# Calculated mean nearest-neighbour distance and density in crystals of two elements

Calculations with MACE-MPA-0 in MACE gave mean nearest-neighbour distance and density for 13 crystals of two elements. The table collects the results. Mean atomic masses come from the chemical formula alone.

| crystal | structure | mean atomic mass (u) | mean nearest-neighbour distance (Å) | density (g/cm³) |
|---|---|---|---|---|
| SnSb | I-4m2 | 120 | 3.093 | 7.01 |
| Al4Pt | I4/m | 61 | 2.714 | 6.49 |
| MnS2 | Pnnm | 40 | 2.245 | 4.79 |
| ZnSe | P6_3mc | 72 | 2.490 | 5.04 |
| CoSi2 | P6/mmm | 38 | 2.407 | 5.28 |
| Si2Sn | P-3m1 | 58 | 2.479 | 3.91 |
| Ge3N4 | P6_3/m | 39 | 1.849 | 5.13 |
| Mn3Ir | P6_3/mmc | 89 | 2.487 | 12.57 |
| WO3 | P2_1/c | 58 | 1.874 | 6.71 |
| MnSe | R-3m | 67 | 2.718 | 5.54 |
| Cu3Ge | I4/mmm | 66 | 2.628 | 8.50 |
| NbV | P4/nmm | 72 | 2.692 | 7.58 |
| NiSe | zinc blende | 69 | 2.298 | 6.12 |

The table shows a tendency. As the mean nearest-neighbour distance grows, the mean atomic mass mostly grows as well. The tendency fails for Al4Pt and Mn3Ir. The mean nearest-neighbour distance is 2.714 Å for Al4Pt and 2.487 Å for Mn3Ir. The mean atomic mass is 61 u for Al4Pt and 89 u for Mn3Ir, so that of Al4Pt is lower.